### Computed bulk modulus, density and shear modulus for crystals of three elements

Below, 10 crystals of three elements with their bulk modulus, density and shear modulus, each value calculated at the PET-OMat-S level in UPET.

| crystal | structure | bulk modulus (GPa) | density (g/cm³) | shear modulus (GPa) |
|---|---|---|---|---|
| Ge4PbC5 | R3m | 139 | 6.9 | 115.2 |
| HfGeO4 | Pmn2_1 | 207 | 7.8 | 111.5 |
| Mn2FeCo | Heusler | 147 | 8.3 | 96.4 |
| TaAl10Fe | P312 | 111 | 4.6 | 67.9 |
| Zr6Sn2B | P-62m | 110 | 7.0 | 60.4 |
| Ti2NiRu | P4/mmm | 175 | 7.5 | 59.6 |
| Zr3Hf2Ga | P-6m2 | 95 | 8.8 | 45.7 |
| FeAuTe2 | P-3m1 | 62 | 9.9 | 15.0 |
| K2LiP | Cmcm | 18 | 1.7 | 10.7 |
| K6InAs3 | P2_1/m | 12 | 2.7 | 4.4 |

Sorting by bulk modulus roughly sorts by shear modulus as well, with a higher bulk modulus usually meaning a higher shear modulus. Ti2NiRu and Ge4PbC5 do not fit the tendency. The bulk modulus of Ti2NiRu is higher (175 GPa against 139 GPa), while its shear modulus is lower (59.6 GPa against 115.2 GPa). Of all entries, HfGeO4 has the highest bulk modulus, at 207 GPa. K6InAs3 has the lowest, at 12 GPa.